We calculated the Young's modulus, lattice parameter c and volume per atom of 6 crystals of space group P-4m2 with rVV10. The calculations were run in the unnamed code, and the results are collected in the table below.

```
crystal  Young's modulus (GPa)  c (Å)  volume per atom (Å³)
CoCuSe2                     39  5.400                  19.7
CdCoSe2                     28  5.170                  24.3
ZnCoSe2                     34  5.438                  21.7
AlBP2                      186  5.243                  16.2
GaAlP2                     122  5.515                  21.0
AlInP2                      96  5.751                  23.6
```

The volume per atom and the Young's modulus tend to run in opposite directions here. Where the volume per atom is larger, the Young's modulus is mostly lower. GaAlP2 and CoCuSe2 show an exception. The volume per atom is larger for GaAlP2 (21.0 Å³, against 19.7 Å³ for CoCuSe2), yet the Young's modulus of GaAlP2 is higher: 122 GPa against 39 GPa. Of the crystals listed, AlBP2 has the highest Young's modulus, at 186 GPa, and CdCoSe2 has the lowest Young's modulus, at 28 GPa. Averaged over the 3 crystals that contain selenium, the Young's modulus is 34 GPa, compared with 135 GPa for the rest.